## Substitution energy, change in volume per atom and maximum gap near the Fermi level of point defects in crystals that contain hydrogen

The table lists 6 point defects in crystals that contain hydrogen. For each crystal it gives the substitution energy, change in volume per atom and maximum gap near the Fermi level. All values were calculated with PBE in SIESTA.

```
crystal   crystal structure                      defect  substitution energy (eV)  change in volume (%)  max. gap near the Fermi level (eV)
InHO2                Pmn2_1   P-doped, cell of 32 atoms                     5.511                   6.9                                0.59
CsAlH4                 Pnma  Co-doped, cell of 24 atoms                     0.783                 -16.0                                2.22
RbNaH2O2                 Pm  Ag-doped, cell of 36 atoms                     2.222                  -6.3                                2.44
NaHF2                  R-3m  Pt-doped, cell of 32 atoms                     7.151                   2.1                                1.24
Li2PtH4              I4/mmm  Cu-doped, cell of 28 atoms                     2.653                  -3.1                                1.04
NaAgH2O2           P2_12_12  Hg-doped, cell of 36 atoms                    -0.278                  -1.7                                0.24
```

The maximum gap near the Fermi level mostly falls as the change in volume per atom grows. A few crystals may break this pattern. P-doped InHO2 and Hg-doped NaAgH2O2 go against this tendency. P-doped InHO2 has the larger change in volume per atom, 6.9 % against -1.7 %. Yet its maximum gap near the Fermi level is larger, 0.59 eV against 0.24 eV. P-doped InHO2 has the largest change in volume per atom in the table, at 6.9 %. Co-doped CsAlH4 has the smallest, at -16.0 %.